Calculated maximum atomic spin moment and gap between filled and empty levels for arsenic-doped crystals

Here are 7 arsenic-doped crystals. For each I give the maximum atomic spin moment and gap between filled and empty levels as I calculated them at the HSE06 level with VASP 6.6.1. The crystal structures I started from were relaxed with PBEsol.

```
crystal,crystal structure,defect,max. spin moment of an atom (μB),gap between filled and empty levels (eV)
SiO2,C2,"As-doped, cell of 36 atoms",0.4,2.58
HfGeO4,P6_3mc,"As-doped, cell of 36 atoms",0.4,2.45
NiCN2,Cmcm,"As-doped, cell of 32 atoms",1.6,1.60
C,–,"As-doped, sheet, cell of 32 atoms",0.1,0.95
In2SeS,–,"As-doped, sheet, cell of 32 atoms",0.3,0.92
Al4Te2SeS,–,"As-doped, sheet, cell of 32 atoms",0.3,0.71
MgTe,wurtzite,"As-doped, cell of 36 atoms",0.2,0.34
```

There is a loose tendency for crystals with a larger gap between filled and empty levels to have a larger maximum atomic spin moment too. As-doped C and As-doped Al4Te2SeS don't fit the trend. Although As-doped C has the larger gap between filled and empty levels (0.95 eV versus 0.71 eV), its maximum atomic spin moment is smaller: 0.1 μB against 0.3 μB. The spread in maximum atomic spin moment is set by As-doped NiCN2, at 1.6 μB, and As-doped C, at 0.1 μB.